Below you find the distance to the site's neighbours, gap between filled and empty levels and change in volume per atom of 10 point defects in crystals that contain silicon. None of these values were measured. They were calculated with HSE06 in VASP 6.6.1.

```
crystal	crystal structure	defect	mean distance to neighbours (Å)	gap between filled and empty levels (eV)	change in volume (%)
Y2Si2O7	C2/m	25% Sc	2.1463	6.690	-3.101
Si3Bi2O9	P6_3/m	Ti-doped, cell of 28 atoms	1.8998	3.388	-2.857
Si	Cmcm	Ni-doped, cell of 36 atoms	2.2752	0.426	-1.001
SrSiO3	cubic perovskite	Ca-doped, cell of 40 atoms	2.5497	4.884	-0.827
Cu2HgSiTe4	I-42m	Cd-doped, cell of 40 atoms	2.8448	1.028	0.092
ZnSiO3	R3m	8.33% N	1.8179	2.475	0.433
Sc2Si2O7	C2/m	Y-doped, cell of 33 atoms	2.2790	6.472	1.615
WSi2	P6_222	16.7% S	2.6506	0.000	2.370
SiO2	rutile	12.5% H	1.9227	0.000	3.477
SiC	P6_3mc	12.5% In	2.1692	0.000	6.035
```

Which crystal has the largest distance to the site's neighbours? The answer is Cd-doped Cu2HgSiTe4, with 2.8448 Å. The smallest distance to the site's neighbours is found for ZnSiO3 with 8.33% N, with 1.8179 Å. Next, compare the distance to the site's neighbours with the change in volume per atom. In this table, the two show no clear relation. Now split the table into two groups. 6 crystals contain oxygen. Their mean distance to the site's neighbours is 2.1026 Å. The remaining crystals have a mean distance to the site's neighbours of 2.4849 Å. The distance to the site's neighbours hardly differs between Y2Si2O7 with 25% Sc (2.1463 Å) and SiC with 12.5% In (2.1692 Å). The change in volume per atom differs clearly: -3.101 % for Y2Si2O7 with 25% Sc, 6.035 % for SiC with 12.5% In.